Below are calculated values of the minimum direct gap and mean nearest-neighbour distance for 13 crystals of two elements, obtained with PBE in CP2K.

```
crystal	structure	minimum direct gap (eV)	mean nearest-neighbour distance (Å)
SiO2	Pna2_1	6.28	1.627
ZnCl2	I-42d	4.02	2.305
HfO2	Pbca	4.01	2.086
GeO2	P6_422	2.87	1.756
Li3P	P6/mmm	1.53	2.450
Si2Ge	Imm2	1.24	2.386
ScN	P6_3/mmc	1.17	2.151
Sr3P4	Fdd2	1.13	2.606
Na2O	Pn-3m	0.64	2.199
HgTe	P3_221	0.58	2.770
FeAs2	Pnnm	0.45	2.371
GeTe	rock salt	0.38	3.010
Si7Sn	P-43m	0.25	2.413
```

The mean nearest-neighbour distance and the minimum direct gap broadly move in opposite directions: a larger mean nearest-neighbour distance usually comes with a smaller minimum direct gap. Li3P and Na2O run against this tendency. Although the mean nearest-neighbour distance of Li3P is larger, 2.450 Å as against 2.199 Å, its minimum direct gap (1.53 eV) is larger than that of Na2O (0.64 eV). Sr3P4 and FeAs2 also go against the tendency: Sr3P4 has the larger mean nearest-neighbour distance (2.606 Å against 2.371 Å), yet its minimum direct gap is larger than that of FeAs2 (1.13 eV against 0.45 eV). The minimum direct gap is largest for SiO2 (6.28 eV) and smallest for Si7Sn (0.25 eV). Taken as a group, the 4 crystals that contain oxygen average 3.45 eV in minimum direct gap, against 1.19 eV for all other entries.